Results for crystals of two elements: Young's modulus and isotopically pure lattice thermal conductivity at 300 K

For 10 crystals of two elements, the Young's modulus and isotopically pure lattice thermal conductivity at 300 K were calculated with PET-OMat-S+D3(BJ) using UPET 0.3.1. The results are given in the table below.

| crystal | structure | Young's modulus (GPa) | lattice thermal conductivity at 300 K, single isotopes (W/(m K)) |
|---|---|---|---|
| BaS | rock salt | 63.1 | 7 |
| HfS2 | CdI2 type | 71.3 | 11 |
| MoSe2 | P6_3/mmc | 83.4 | 33 |
| WSe2 | P6_3/mmc | 90.8 | 38 |
| AlN | NiAs type | 455.4 | 52 |
| ZnO | wurtzite | 117.7 | 52 |
| MgO | rock salt | 301.2 | 61 |
| AlN | rock salt | 490.7 | 71 |
| WS2 | P6_3/mmc | 97.2 | 178 |
| BN | zinc blende | 828.0 | 1656 |

On the whole, the Young's modulus and the isotopically pure lattice thermal conductivity at 300 K rose together: crystals whose Young's modulus was higher mostly also had a higher isotopically pure lattice thermal conductivity at 300 K. The trend was broken by AlN (NiAs type) and WS2: although the Young's modulus was higher for AlN (NiAs type) (455.4 GPa) than for WS2 (97.2 GPa), the isotopically pure lattice thermal conductivity at 300 K of AlN (NiAs type) was lower, at 52 W/(m K) against 178 W/(m K). Among these crystals, the isotopically pure lattice thermal conductivity at 300 K reached its maximum of 1656 W/(m K) for BN and its minimum of 7 W/(m K) for BaS.